Change in volume per atom and distance to the site's neighbours of point defects in crystals that contain oxygen

Using VASP with PBE, I obtained change in volume per atom and distance to the site's neighbours for 17 point defects in crystals that contain oxygen. These are listed in the table.

```
crystal     crystal structure                                                              defect  change in volume (%)  mean distance to neighbours (Å)
Si2N2O                 Cmc2_1                                           B-doped, cell of 30 atoms                -2.518                             1.56
GdBrO                  P4/nmm                                           S-doped, cell of 24 atoms                -1.702                             3.75
Zr4H7O                  P-43m                                          Hf-doped, cell of 24 atoms                -0.613                             2.08
Zr3GeO8                 I-42m                                          Ta-doped, cell of 24 atoms                -0.485                             1.98
CeO2                   I4/mmm  H-doped, +1.6% biaxial strain in the (001) plane, cell of 24 atoms                 0.274                             2.43
BaReO3       cubic perovskite                                                            12.5% Nb                 0.608                             2.02
TiO2                   P2_1/c                                                            12.5% Nb                 1.113                             2.05
HfSiO4               I4_1/amd                                          Sb-doped, cell of 36 atoms                 1.153                             2.26
Li8HfO6                   R-3                                                             8.33% N                 1.448                             2.10
YTaO4                    C2/m                                                              25% Hf                 1.476                             2.09
WO3                    P4/nmm                                                              25% Ta                 1.548                             1.95
AlInO3                    R32                                                             16.7% N                 1.839                             2.08
Li2NbCo3O8               R-3m                                          Mg-doped, cell of 28 atoms                 2.087                             2.07
LiO2                     Pnnm                                           F-doped, cell of 24 atoms                 2.387                             1.51
NiO                      R-3m  Bi-doped, −3% biaxial strain in the (0001) plane, cell of 28 atoms                 4.957                             2.32
Al2O3                     R-3                                          Ce-doped, cell of 40 atoms                 8.701                             2.27
TaNO                   P2_1/c                                                               25% S                10.641                             2.44
```

No clear connection between the change in volume per atom and the distance to the site's neighbours shows up in these results. I find the largest distance to the site's neighbours for S-doped GdBrO (3.75 Å) and the smallest for F-doped LiO2 (1.51 Å).